Calculated outward shift of the neighbours and gap between filled and empty levels for selenium vacancies

The table below lists outward shift of the neighbours and gap between filled and empty levels for 11 selenium vacancies. All values were calculated with r2SCAN+D3(BJ) in VASP 6.6.1.

```
crystal,crystal structure,defect,mean outward shift of neighbours (Å),gap between filled and empty levels (eV)
InSe,R3m,"Se vacancy (site 2 of 2), cell of 27 atoms",-0.32,0.854
BiSe,P-3m1,"Se vacancy (site 1 of 3), cell of 35 atoms",-0.22,0.000
Sb2Se3,Pnma,"Se vacancy (2-fold site), cell of 39 atoms",-0.18,0.421
As2Se3,C2/m,"Se vacancy (site 1 of 3), cell of 29 atoms",-0.16,0.924
Ga4TeSe3,P3m1,"Se vacancy (site 2 of 3), cell of 31 atoms",-0.14,0.419
BiSb3Te3Se3,R3m,"Se vacancy (next to 6 Sb), cell of 29 atoms",-0.13,0.394
Bi3SbTe4Se2,R3m,"Se vacancy (site 1 of 2), cell of 29 atoms",-0.13,0.297
WSeS,P-6m2,"Se vacancy (site 2 of 2), cell of 35 atoms",-0.09,0.424
SnSe2,CdI2 type,"Se vacancy, cell of 26 atoms",0.19,0.000
Hf4TiSe10,P-3m1,"Se vacancy (site 5 of 5), cell of 44 atoms",0.30,0.000
Bi2SeO5,Aem2,"Se vacancy, cell of 31 atoms",0.52,1.045
```

I see no clear relation between gap between filled and empty levels and outward shift of the neighbours in this table.